**The band gap, electron affinity and ionisation energy of films with (010) faces**

This table contains 11 films with (010) faces together with their band gap, electron affinity and ionisation energy. None of the values were taken from elsewhere, since I calculated all of them with rev-vdW-DF2 in CP2K. For the geometry of each crystal I used structures relaxed earlier with PBE.

```
crystal	crystal structure	film	band gap (eV)	electron affinity (eV)	ionisation energy (eV)
ZrHfO4(010)	–	10 Å, O at the surface	3.31	3.998	7.3
ZrHfSO3(010)	–	10 Å, S at the surface	2.35	4.893	7.2
ZrHfSeO3(010)	–	10 Å, Se at the surface	1.91	4.757	6.7
Ga2InN3(010)	Imm2	20.0 Å	0.65	5.410	6.1
Ga5AsP4(010)	Cm	3.9 Å	1.81	3.745	5.5
LiSbSe2(010)	P2_1/m	8.6 Å	0.55	4.802	5.3
AlIn2AsP2(010)	Imm2	12.4 Å	1.12	4.215	5.3
Ge3TeSeS(010)	Cm	6.0 Å	0.64	4.540	5.2
Si3Ge3SnC(010)	Cm	3.8 Å	0.71	4.049	4.8
Sc4InN5(010)	Immm	4.6 Å	1.06	3.093	4.2
Rb2NiTe2(010)	Immm	8.2 Å	0.54	3.009	3.6
```

When I compared the ionisation energy with the band gap, a higher ionisation energy was most of the time linked to a larger band gap. I noticed at least one case that does not fit. With 5.3 eV, the ionisation energy of LiSbSe2(010) is higher than the 4.2 eV of Sc4InN5(010), but the band gap of LiSbSe2(010) is smaller, at 0.55 eV against 1.06 eV. Ga2InN3(010) and AlIn2AsP2(010) also do not follow the pattern. With 6.1 eV, Ga2InN3(010) has the higher ionisation energy of the two (AlIn2AsP2(010) has 5.3 eV), but its band gap is smaller: 0.65 eV for Ga2InN3(010) and 1.12 eV for AlIn2AsP2(010). For the 3 crystals that contain zirconium, I got a mean band gap of 2.52 eV, compared with 0.89 eV for all other crystals in the table.